The table below lists the maximum shift of a host atom, defect formation energy and outward shift of the neighbours of 15 oxygen vacancies in crystals that contain oxygen, all calculated with MACE-MPA-0 in MACE.

| crystal | crystal structure | defect | max. shift of a host atom (Å) | defect formation energy (eV) | mean outward shift of neighbours (Å) |
|---|---|---|---|---|---|
| MgZn3O4 | Pm | O vacancy (site 4 of 4), cell of 31 atoms | 0.8 | 4.641 | -0.038 |
| Na2Zn2O3 | P2_1/c | O vacancy (6-fold site), cell of 27 atoms | 0.6 | 4.293 | -0.573 |
| GaInCdO4 | Imma | O vacancy (next to 1 Cd, 1 Ga and 2 In), cell of 27 atoms | 0.5 | 3.917 | -0.106 |
| BaTiO3 | C222_1 | O vacancy (site 4 of 5), cell of 29 atoms | 0.5 | 5.032 | 0.247 |
| SiO2 | Ima2 | O vacancy (site 3 of 3), cell of 35 atoms | 0.4 | 5.798 | -0.356 |
| HfSiO4 | Cmmm | O vacancy (next to 2 Si), cell of 23 atoms | 0.3 | 5.683 | 0.269 |
| Mg3ZnO4 | Pm-3m | O vacancy (next to 4 Mg and 2 Zn), cell of 31 atoms | 0.3 | 6.105 | -0.050 |
| Ir2Pb2O7 | Fd-3m | O vacancy (4-fold site), cell of 43 atoms | 0.2 | 0.337 | -0.071 |
| NaLiCu2O4 | P-1 | O vacancy (4-fold site), cell of 23 atoms | 0.2 | 2.112 | 0.012 |
| SiGeO4 | P2_1/c | O vacancy (next to 1 Ge and 2 Si), cell of 35 atoms | 0.2 | 5.276 | 0.081 |
| Ca3ZnCu2O6 | P2/m | O vacancy (site 4 of 4), cell of 23 atoms | 0.2 | 2.651 | -0.052 |
| Mg2GeO4 | spinel | O vacancy, cell of 27 atoms | 0.2 | 4.967 | -0.184 |
| Ba2LaCu3O7 | Pmmm | O vacancy (site 4 of 4), cell of 25 atoms | 0.2 | 2.419 | 0.098 |
| Sr2Ca2Sb2O | Imm2 | O vacancy, cell of 34 atoms | 0.1 | 6.305 | 0.092 |
| ZrHf3O8 | P1 | O vacancy (site 2 of 8), cell of 23 atoms | 0.1 | 6.182 | 0.077 |

Looking at defect formation energy alone, the O vacancy in Sr2Ca2Sb2O leads with 6.305 eV, and the O vacancy in Ir2Pb2O7 trails with 0.337 eV. Set side by side, the defect formation energies and outward shifts of the neighbours in the table do not follow each other in any obvious way. With a defect formation energy of 5.032 eV against 4.967 eV, the O vacancy in BaTiO3 and the O vacancy in Mg2GeO4 are close in that respect. Their outward shifts of the neighbours are not, at 0.247 Å and -0.184 Å.

Each defect is neutral, and its energy assumes that atoms are exchanged with the pure elements.